### Calculated surface energy and mean nearest-neighbour distance of films with (010) faces

For 12 films with (010) faces, the surface energy and mean nearest-neighbour distance were calculated in MACE at the MACE-MPA-0 level and are listed in the table.

```json
[
  {"crystal": "Ba3Cd2As4(010)", "crystal structure": "C2/m", "film": "7.0 Å", "surface energy (J/m²)": 0.61, "mean nearest-neighbour distance (Å)": 2.83},
  {"crystal": "LaTaO4(010)", "crystal structure": "P2/c", "film": "5.7 Å", "surface energy (J/m²)": 0.52, "mean nearest-neighbour distance (Å)": 1.98},
  {"crystal": "Mo2C(010)", "crystal structure": "Pbcn", "film": "6.1 Å", "surface energy (J/m²)": 2.92, "mean nearest-neighbour distance (Å)": 2.07},
  {"crystal": "LiBi2(010)", "crystal structure": "Cmcm", "film": "15.3 Å", "surface energy (J/m²)": 0.44, "mean nearest-neighbour distance (Å)": 3.21},
  {"crystal": "LuYInNi2(010)", "crystal structure": "Amm2", "film": "3.8 Å", "surface energy (J/m²)": 1.15, "mean nearest-neighbour distance (Å)": 2.51},
  {"crystal": "TiIrO4(010)", "crystal structure": "Cmmm", "film": "6.5 Å", "surface energy (J/m²)": 0.57, "mean nearest-neighbour distance (Å)": 1.93},
  {"crystal": "ZrHfO4(010)", "crystal structure": "Pmmn", "film": "3.5 Å", "surface energy (J/m²)": 0.83, "mean nearest-neighbour distance (Å)": 2.00},
  {"crystal": "PtSi(010)", "crystal structure": "Pnma", "film": "7.3 Å", "surface energy (J/m²)": 1.46, "mean nearest-neighbour distance (Å)": 2.40},
  {"crystal": "ZrIr2MoSi2(010)", "crystal structure": "Pmc2_1", "film": "14.5 Å", "surface energy (J/m²)": 2.35, "mean nearest-neighbour distance (Å)": 2.47},
  {"crystal": "Zr2HfN3(010)", "crystal structure": "Immm", "film": "9.1 Å", "surface energy (J/m²)": 1.40, "mean nearest-neighbour distance (Å)": 2.21},
  {"crystal": "TiNbO4(010)", "crystal structure": "Cmmm", "film": "3.4 Å", "surface energy (J/m²)": 1.07, "mean nearest-neighbour distance (Å)": 1.97},
  {"crystal": "AlGa2Sb2As(010)", "crystal structure": "Imm2", "film": "6.4 Å", "surface energy (J/m²)": 0.47, "mean nearest-neighbour distance (Å)": 2.55}
]
```

Across the table the surface energy ranges from 0.44 J/m² for LiBi2(010) to 2.92 J/m² for Mo2C(010). Knowing the surface energy of a crystal in this table says little about its mean nearest-neighbour distance.